This table holds calculated values for 7 crystals that contain germanium. It gives their mean nearest-neighbour distance and density. revTPSS in VASP was used. The mean atomic mass comes from the formula, not from the calculations.

\begin{tabular}{lrrr}
\hline
crystal & mean nearest-neighbour distance (Å) & density (g/cm³) & mean atomic mass (u) \\
\hline
MgGeN2 (P2\_1/c) & 1.9052 & 4.207 & 31 \\
Si2GeSn (P3m1) & 2.4679 & 4.213 & 62 \\
Si4GeSn3 (Cmm2) & 2.4884 & 4.396 & 68 \\
Ge3N4 (P6\_3/m) & 1.8593 & 5.060 & 39 \\
HfTiSi2Ge2 (F222) & 2.6185 & 7.593 & 71 \\
VW3Si4Ge4 (Imm2) & 2.6044 & 10.018 & 84 \\
Pt4SiGe3 (Pm) & 2.4650 & 13.715 & 128 \\
\hline
\end{tabular}

The density ranges from 4.207 g/cm³ for MgGeN2 to 13.715 g/cm³ for Pt4SiGe3. Crystals with a higher density mostly have a higher mean atomic mass.

One exception is Ge3N4. It has a higher density than Si2GeSn (5.060 g/cm³ against 4.213 g/cm³), but a lower mean atomic mass (39 u against 62 u). The atoms of Si2GeSn are heavier than those of Ge3N4. They also take more room, with 24.4 Å³ per atom against 12.8 Å³. That makes Si2GeSn the less dense of the two.